The density and volume per atom of 9 crystals of space group F-43m were computed at the MACE-MPA-0 level with MACE 0.3.16. The table below gives the results.

```json
[
  {"crystal": "Y4MgZnS8", "density (g/cm³)": 3.400, "volume per atom (Å³)": 24.484},
  {"crystal": "BaSiSO6", "density (g/cm³)": 4.876, "volume per atom (Å³)": 11.104},
  {"crystal": "SrCaZrHfO6", "density (g/cm³)": 5.732, "volume per atom (Å³)": 14.294},
  {"crystal": "SrScTaZnO6", "density (g/cm³)": 6.224, "volume per atom (Å³)": 12.670},
  {"crystal": "ZnCdRh4O8", "density (g/cm³)": 7.024, "volume per atom (Å³)": 12.115},
  {"crystal": "AlNiCuRh", "density (g/cm³)": 8.224, "volume per atom (Å³)": 12.727},
  {"crystal": "ReTeS", "density (g/cm³)": 8.749, "volume per atom (Å³)": 21.881},
  {"crystal": "Ni2CuSn", "density (g/cm³)": 9.299, "volume per atom (Å³)": 13.377},
  {"crystal": "MnCoPtGe", "density (g/cm³)": 11.521, "volume per atom (Å³)": 13.749}
]
```

Sorting by the density did not bring the volume per atom into any clear order here. For each crystal, the mean atomic mass in u was divided by the volume per atom in Å³, and the quotient was multiplied by 1.6605 to express density in g/cm³. Across the table, the volume per atom ranged from 11.104 Å³ for BaSiSO6 to 24.484 Å³ for Y4MgZnS8.